Each row holds one of 6 single layers that contain sulfur, with its energy above the bulk and minimum direct gap as calculated by r2SCAN+D3(BJ) in GPAW 26.7.0.

| crystal | energy above the bulk (J/m²) | minimum direct gap (eV) |
|---|---|---|
| As2S3 | 0.293 | 2.7 |
| ZrHfSe3S | 0.332 | 1.0 |
| In3Se2S | 0.258 | 2.2 |
| Sb2S3 | 0.460 | 1.7 |
| MnS2 | 0.391 | 0.9 |
| Bi2S3 | 0.294 | 1.8 |

As2S3 has the largest minimum direct gap in the table, at 2.7 eV, and MnS2 has the smallest, at 0.9 eV. In most cases, a crystal whose minimum direct gap is larger has a lower energy above the bulk. Compare As2S3 with In3Se2S: As2S3 has a larger minimum direct gap (2.7 eV against 2.2 eV), and still its energy above the bulk is higher (0.293 J/m² against 0.258 J/m²).